Table of density of states near the Fermi level and maximum shift of a host atom for nitrogen interstitials

This report covers 9 nitrogen interstitials. For each of them I calculated the density of states near the Fermi level and maximum shift of a host atom with PBEsol in VASP 6.6.1, and the table gives the values.

```json
[
  {"crystal": "ZrB2", "crystal structure": "P6/mmm", "defect": "N interstitial, cell of 25 atoms", "DOS within 0.4 eV of the Fermi level (states/eV per atom)": 0.17, "max. shift of a host atom (Å)": 0.436},
  {"crystal": "Ag", "crystal structure": "fcc", "defect": "N interstitial, cell of 28 atoms", "DOS within 0.4 eV of the Fermi level (states/eV per atom)": 0.27, "max. shift of a host atom (Å)": 0.125},
  {"crystal": "HfTaN2", "crystal structure": "P-6m2", "defect": "N interstitial, cell of 37 atoms", "DOS within 0.4 eV of the Fermi level (states/eV per atom)": 0.29, "max. shift of a host atom (Å)": 0.283},
  {"crystal": "ZrN", "crystal structure": "rock salt", "defect": "N interstitial, cell of 33 atoms", "DOS within 0.4 eV of the Fermi level (states/eV per atom)": 0.31, "max. shift of a host atom (Å)": 0.298},
  {"crystal": "Al2Cu", "crystal structure": "I4/mcm", "defect": "N interstitial, cell of 25 atoms", "DOS within 0.4 eV of the Fermi level (states/eV per atom)": 0.32, "max. shift of a host atom (Å)": 0.129},
  {"crystal": "MoAs", "crystal structure": "P6_3/mmc", "defect": "N interstitial, cell of 33 atoms", "DOS within 0.4 eV of the Fermi level (states/eV per atom)": 0.46, "max. shift of a host atom (Å)": 0.417},
  {"crystal": "HfBe2", "crystal structure": "P6/mmm", "defect": "N interstitial, cell of 37 atoms", "DOS within 0.4 eV of the Fermi level (states/eV per atom)": 0.52, "max. shift of a host atom (Å)": 0.185},
  {"crystal": "Ti2Ag", "crystal structure": "I4/mmm", "defect": "N interstitial, +2% biaxial strain in the (001) plane, cell of 28 atoms", "DOS within 0.4 eV of the Fermi level (states/eV per atom)": 0.71, "max. shift of a host atom (Å)": 0.305},
  {"crystal": "Ir", "crystal structure": "fcc", "defect": "N interstitial, cell of 28 atoms", "DOS within 0.4 eV of the Fermi level (states/eV per atom)": 0.90, "max. shift of a host atom (Å)": 0.210}
]
```

The maximum shift of a host atom ranges from 0.125 Å for the N interstitial in Ag to 0.436 Å for the N interstitial in ZrB2. Knowing the density of states near the Fermi level of a crystal here tells me little about its maximum shift of a host atom.